For 13 crystals that contain silver, the density of states near the Fermi level, density and Fermi velocity were calculated with PBE using VASP 6.6.1, and the table gives the results. Unlike the other columns, the mean atomic mass follows directly from the formula.

```
crystal            DOS within 0.2 eV of the Fermi level (states/eV per atom)  density (g/cm³)  mean atomic mass (u)  mean Fermi velocity (×10⁵ m/s)
AlAgTe2 (P-3m1)                                                        0.168              6.4                    98                            4.86
CuAg2Sn (Heusler)                                                      0.224              9.1                    99                           11.59
AlCuAg (Imm2)                                                          0.231              7.4                    66                           10.93
AlCu2Ag (F-43m)                                                        0.272              7.7                    65                           12.37
Ag2Hg (I4/mmm)                                                         0.287             11.8                   139                           11.87
Li2TlAg (Heusler)                                                      0.320              7.5                    82                           10.61
AgAuSn (R3m)                                                           0.325             11.2                   141                            9.11
GaAg2Pt (F-43m)                                                        0.342             12.1                   120                           10.16
AlNiAg (I4mm)                                                          0.398              7.6                    65                            7.15
AgTe (rock salt)                                                       0.550              7.8                   118                            9.05
LaAgAu (P-6m2)                                                         0.814              9.9                   148                            4.39
FeAg (P4/mmm)                                                          0.979              9.0                    82                            3.67
Ag2RhRu (P4/mmm)                                                       1.778             10.9                   105                            2.42
```

The Fermi velocity ranges from 2.42 ×10⁵ m/s for Ag2RhRu to 12.37 ×10⁵ m/s for AlCu2Ag. As the density of states near the Fermi level increases, the Fermi velocity mostly decreases. The tendency fails for Li2TlAg and AlAgTe2. Although Li2TlAg has the higher density of states near the Fermi level, 0.320 states/eV per atom against 0.168 states/eV per atom, its Fermi velocity of 10.61 ×10⁵ m/s is higher than the 4.86 ×10⁵ m/s of AlAgTe2. A mean Fermi velocity of 11.63 ×10⁵ m/s holds for the 3 crystals that contain copper. The remaining ones average 7.33 ×10⁵ m/s. Volumes from PBE tend to be slightly above measured values, which makes densities slightly too low.